We calculated the density and formation energy of 14 crystals that contain tin with PBEsol in VASP 6.6.1. The results are collected in the table. The mean atomic mass is not a calculated result but follows directly from the formula.

```
crystal               mean atomic mass (u)  density (g/cm³)  formation energy (eV/atom)
Zr2SiSnO8 (Amm2)                      38.1              5.8                      −2.701
Si7GeSn2C2 (Cm)                       44.2              4.0                       0.322
Si4GeSn (C222)                        50.6              3.7                       0.086
SnS (rock salt)                       75.4              5.3                      −0.456
SnSeS (I2_12_12_1)                    76.6              4.4                      −0.289
Ge2Sn (antifluorite)                  88.0              5.9                       0.347
InSn2N (P6_3/mmc)                     91.6              7.5                       0.189
Cd2Sn2TeSe3 (P4/mmm)                 103.3              6.7                      −0.392
Sn5TeSe4 (C2/m)                      103.7              6.3                      −0.409
Ni3Sn2BiSb (Pm)                      106.3              9.6                      −0.205
ZnCuAgSnTe4 (Aem2)                   108.2              6.1                      −0.145
Ag2Pd3Sn (C2/m)                      109.0             11.3                      −0.326
Sn3Sb2 (Pn-3m)                       119.9              5.7                       0.201
Au2Sn (I4/mcm)                       170.9             13.6                      −0.091
```

The formation energy ranges from −2.701 eV/atom for Zr2SiSnO8 to 0.347 eV/atom for Ge2Sn. No clear link between the density and the formation energy is apparent in these data.